We calculated the band gap and minimum optical phonon frequency of 16 crystals that contain nitrogen with GFN1-xTB, running tblite 0.8.0, and the values are set out in the table below.

| crystal | band gap (eV) | min. optical phonon at Γ (cm⁻¹) |
|---|---|---|
| BN (R3m) | 4.03 | 635 |
| B4AsN3 (P-43m) | 3.79 | 366 |
| B2PN (R3m) | 1.30 | 281 |
| TiSi5N8 (I-4) | 1.29 | 181 |
| ZrSi5N8 (F-43m) | 2.05 | 176 |
| Si2SnN4 (Imma) | 1.24 | 141 |
| GaB5PN5 (P3m1) | 0.00 | 109 |
| Si2PbN4 (Pm) | 0.79 | 54 |
| GaB5As2N4 (P3m1) | 0.00 | -31 |
| AlB3PN3 (P3m1) | 0.00 | -60 |
| GaB3As2N2 (Cm) | 0.00 | -101 |
| GaB3AsN3 (Pmm2) | 0.00 | -140 |
| GaB3P2N2 (P-6m2) | 0.29 | -228 |
| AlB3PN3 (Pmm2) | 0.68 | -243 |
| GaB5P2N4 (Amm2) | 0.35 | -310 |
| B6PN5 (P-6m2) | 0.00 | -875 |

Of all the crystals listed, BN had the highest minimum optical phonon frequency and B6PN5 the lowest. Where the minimum optical phonon frequency was higher, the band gap was mostly larger too. This did not hold for GaB5PN5 and AlB3PN3 (Pmm2). The minimum optical phonon frequency of GaB5PN5 was higher (109 cm⁻¹ against -243 cm⁻¹), while its band gap was smaller (0.00 eV against 0.68 eV). Crystals that contain phosphorus, of which there were 7, had a mean minimum optical phonon frequency of -189 cm⁻¹, compared with 142 cm⁻¹ for all others. Negative values in the phonon table were read as imaginary frequencies. Where one appeared, the structure was taken to be unstable in the form considered.